Computed work function, density of states near the Fermi level and surface energy for films that contain tungsten

The table below lists the work function, density of states near the Fermi level and surface energy of 12 films that contain tungsten, all calculated with PBE in VASP 6.6.1.

| crystal | crystal structure | film | work function (eV) | DOS within 0.2 eV of the Fermi level (states/eV per atom) | surface energy (J/m²) |
|---|---|---|---|---|---|
| TaWSi4(100) | C2/m | 12.0 Å | 4.26 | 0.5 | 2.2 |
| W3SiGe5(010) | Fmm2 | 21.2 Å | 4.35 | 0.5 | 1.6 |
| W2MoN3(010) | Cm | 5.7 Å | 4.42 | 0.4 | 1.7 |
| TaW2N3(11-20) | P-6m2 | 8.7 Å | 4.43 | 0.5 | 1.9 |
| WMo3Si8(010) | Immm | 7.9 Å | 4.44 | 0.5 | 2.3 |
| Nb2W3(010) | Fmmm | 4.5 Å | 4.53 | 1.2 | 2.8 |
| VWO4(100) | Cmmm | 10.0 Å | 4.59 | 0.4 | 1.1 |
| NbW(010) | Cmme | 9.2 Å | 4.60 | 0.9 | 2.7 |
| WC(10-10) | NiAs type | 5.1 Å | 4.72 | 0.7 | 2.6 |
| TaW2(010) | Fmmm | 11.5 Å | 4.75 | 0.7 | 3.0 |
| FeW2B2(100) | Immm | 7.9 Å | 4.76 | 0.6 | 3.7 |
| WSiGe(100) | I4mm | 8.2 Å | 4.83 | 0.6 | 2.2 |

On the whole, the density of states near the Fermi level is higher where the surface energy is higher. FeW2B2(100) and NbW(010) show that the rule can fail. The surface energy is higher for FeW2B2(100) (3.7 J/m²) than for NbW(010) (2.7 J/m²), whereas the density of states near the Fermi level is lower for FeW2B2(100) (0.6 states/eV per atom) than for NbW(010) (0.9 states/eV per atom). The surface energy ranges from 1.1 J/m² for VWO4(100) to 3.7 J/m² for FeW2B2(100).